**Results for sheets that contain arsenic: ionisation energy and layer spacing**

This table holds the calculated ionisation energy and layer spacing of 8 sheets that contain arsenic. The calculations were done in VASP at the PBE+D3(BJ) level.

| crystal | form | ionisation energy (eV) | layer spacing (Å) |
|---|---|---|---|
| As2O3 | 3 layers | 6.0 | 4.4699 |
| AsPO4 | 2 layers | 8.7 | 4.1476 |
| As2Te3 | 3 layers | 4.7 | 7.0159 |
| As2S3 | 2 layers | 5.5 | 4.8310 |
| SbAsTe2Se | 2 layers | 4.7 | 9.6495 |
| As2Se3 | 3 layers | 5.1 | 9.0931 |
| Bi4AsTe4Cl | 2 layers | 4.7 | 9.8749 |
| SbAsI6 | 2 layers | 5.9 | 6.7591 |

Averaged over the 3 crystals that contain tellurium, the ionisation energy is 4.7 eV. For the remaining crystals the mean is 6.2 eV. In most cases, the crystal with the larger layer spacing has the lower ionisation energy. An exception: As2Se3 has a layer spacing of 9.0931 Å and As2Te3 one of 7.0159 Å, so the layer spacing of As2Se3 is larger. Even so, the ionisation energy of As2Se3 (5.1 eV) is higher than that of As2Te3 (4.7 eV).